Here we compare 10 crystals of space group Pm. For each one the table gives the mean nearest-neighbour distance and maximum zone-centre phonon frequency without LO shift. The values come from PET-OMat-S calculations in UPET.

\begin{tabular}{lrr}
\hline
crystal & mean nearest-neighbour distance (Å) & max. phonon at Γ, no LO shift (cm⁻¹) \\
\hline
Hf3SiGe2N8 & 1.884 & 911 \\
Ta2NbBiO10 & 1.940 & 866 \\
FeCo2NiB4 & 1.957 & 722 \\
HfRuN & 2.101 & 567 \\
ScCo3Rh3P4 & 2.288 & 469 \\
Ga2In2As3N & 2.330 & 453 \\
Co3PtSi4 & 2.301 & 438 \\
Pd2PtWSi4 & 2.493 & 385 \\
Cu2Ag3PdSn2 & 2.810 & 173 \\
GaGeSnSb3Te8 & 2.942 & 161 \\
\hline
\end{tabular}

The table shows a trend. The maximum zone-centre phonon frequency without LO shift is usually lower in crystals whose mean nearest-neighbour distance is larger. Co3PtSi4 has a mean nearest-neighbour distance of 2.301 Å and a maximum zone-centre phonon frequency without LO shift of 438 cm⁻¹. Ga2In2As3N has a larger mean nearest-neighbour distance, 2.330 Å. Its maximum zone-centre phonon frequency without LO shift, 453 cm⁻¹, is nonetheless higher. This pair goes against the trend.

These calculations do not show whether all of these crystals can be made. Some of them exist only on paper.